Results for sheets that contain sulfur: electron affinity and ionisation energy

Listed below are the electron affinity and ionisation energy of 6 sheets that contain sulfur. The numbers come from calculations with PBE+D2 as the method and Quantum ESPRESSO as the code. Structural relaxation was not part of these runs. It had been done before, with PBE+D3(BJ).

| crystal | form | electron affinity (eV) | ionisation energy (eV) |
|---|---|---|---|
| As2S3 | 2 layers | 3.585 | 5.521 |
| MoS2 | 3 layers | 4.302 | 5.320 |
| GeS2 | 4 layers | 4.504 | 5.631 |
| GaInS2 | 2 layers | 4.689 | 6.232 |
| In2SeS | 2 layers | 4.808 | 5.973 |
| SnS2 | 3 layers | 5.314 | 6.660 |

Of all crystals in the table, SnS2 has the largest electron affinity, at 5.314 eV, and As2S3 the smallest, at 3.585 eV. The ionisation energy and the electron affinity move mostly in the same direction: a higher ionisation energy usually goes with a larger electron affinity. Compare As2S3 with MoS2: although As2S3 has the higher ionisation energy, 5.521 eV as opposed to 5.320 eV, its electron affinity (3.585 eV) is smaller than that of MoS2 (4.302 eV).